The values in this table are calculated surface energy, mean nearest-neighbour distance and ionisation energy for 12 films that contain calcium, obtained with PBEsol as implemented in VASP 6.6.1.

\begin{tabular}{lrrrrr}
\hline
crystal & crystal structure & film & surface energy (J/m²) & mean nearest-neighbour distance (Å) & ionisation energy (eV) \\
\hline
Ca2IN(11-20) & R-3m & 5.6 Å & 0.736 & 2.525 & 3.201 \\
CaF2(111) & fluorite & 6.2 Å & 0.416 & 2.331 & 8.059 \\
SrCaF4(11-20) & R-3m & 4.0 Å & 0.497 & 2.271 & 7.136 \\
CaZn2P2(10-11) & P-3m1 & 9.2 Å & 1.037 & 2.452 & 4.825 \\
SrCaSi(010) & Pnma & 7.3 Å & 0.838 & 2.947 & 3.043 \\
CaSb2O6(11-20) & P-31m & 5.3 Å & 1.334 & 1.965 & 7.293 \\
CaSe(001) & rock salt & 11.8 Å & 0.431 & 2.906 & 4.801 \\
CaSc2ZrO6(010) & P2\_1/c & 10.3 Å & 0.552 & 2.025 & 6.495 \\
CaI2(001) & Pnnm & 9.1 Å & 0.266 & 3.005 & 6.229 \\
CaAlCuSb2(11-20) & P3m1 & 6.6 Å & 0.574 & 2.687 & 4.016 \\
CaO(001) & rock salt & 7.2 Å & 0.728 & 2.349 & 4.091 \\
SrCa4S5(11-20) & R-3m & 6.1 Å & 1.038 & 2.785 & 3.977 \\
\hline
\end{tabular}

CaF2(111) has the highest ionisation energy, 8.059 eV, while SrCaSi(010) has the lowest, 3.043 eV. A higher ionisation energy is, as a rule, accompanied by a smaller mean nearest-neighbour distance. CaI2(001) departs from this pattern relative to Ca2IN(11-20). Its ionisation energy is higher, 6.229 eV against 3.201 eV, while its mean nearest-neighbour distance is larger, 3.005 Å against 2.525 Å.